**Phosphorus-doped crystals and their maximum gap near the Fermi level and substitution energy**

The table lists the maximum gap near the Fermi level and substitution energy of 8 phosphorus-doped crystals. All values were calculated with PBEsol in ABINIT 10.8.3.

```
crystal  crystal structure                                                            defect  max. gap near the Fermi level (eV)  substitution energy (eV)
Si5PbC6                 Cm                                         P-doped, cell of 24 atoms                                 0.4                       1.9
BaSi2                 Pnma                                         P-doped, cell of 24 atoms                                 0.6                      -0.3
SiSn3C4              P-43m                                         P-doped, cell of 32 atoms                                 1.2                       0.5
SiC            zinc blende                                         P-doped, cell of 32 atoms                                 1.2                       1.3
Cs3AlO3             P2_1/c                                         P-doped, cell of 28 atoms                                 1.5                       5.0
GaAlN2                  Cm                                         P-doped, cell of 24 atoms                                 1.6                       3.1
HfSO                 P2_13                                         P-doped, cell of 24 atoms                                 1.9                       3.1
C                 I4_1/amd  P-doped, −1% biaxial strain in the (001) plane, cell of 32 atoms                                 3.1                       6.6
```

The substitution energy ranges from -0.3 eV for P-doped BaSi2 to 6.6 eV for P-doped C. Crystals with a higher substitution energy mostly have a larger maximum gap near the Fermi level as well. An exception is P-doped Si5PbC6. Its substitution energy of 1.9 eV is higher than the 0.5 eV of P-doped SiSn3C4. Its maximum gap near the Fermi level of 0.4 eV is smaller than the 1.2 eV of P-doped SiSn3C4. Split the table into two groups. The 4 crystals that contain silicon have a mean substitution energy of 0.8 eV. The rest have a mean of 4.5 eV. The defect energies assume neutral defects. They also assume that atoms go to or come from the pure elements.